## Calculated maximum atomic spin moment and gap between filled and empty levels of point defects in crystals that contain nitrogen

This table contains maximum atomic spin moment and gap between filled and empty levels of 8 point defects in crystals that contain nitrogen, computed at the PBE+D3 level with VASP. All structures had previously been relaxed using PBEsol.

| crystal | crystal structure | defect | max. spin moment of an atom (μB) | gap between filled and empty levels (eV) |
|---|---|---|---|---|
| Si2GeN4 | P2_1/m | C-doped, cell of 28 atoms | 0.4 | 0.670 |
| Si5GeN8 | Pm | C-doped, cell of 28 atoms | 0.4 | 0.621 |
| Si3N4 | I-43d | Ge-doped, cell of 28 atoms | 0.3 | 0.292 |
| Si2N2O | Cmc2_1 | Si vacancy, cell of 29 atoms | 0.6 | 0.186 |
| Ge3N4 | I-43d | N vacancy, cell of 27 atoms | 0.1 | 0.000 |
| BN | wurtzite | Hg-doped, cell of 36 atoms | 0.2 | 0.000 |
| Al5GaN6 | P31m | 20% Cd | 0.2 | 0.000 |
| Si3Ge3N8 | R3 | N vacancy (next to 3 Ge), cell of 27 atoms | 0.1 | 0.000 |

In general, the gap between filled and empty levels is larger where the maximum atomic spin moment is larger. An exception is seen for the Si vacancy in Si2N2O and C-doped Si2GeN4: the Si vacancy in Si2N2O has the larger maximum atomic spin moment of the two (0.6 μB against 0.4 μB), yet its gap between filled and empty levels is smaller (0.186 eV against 0.670 eV).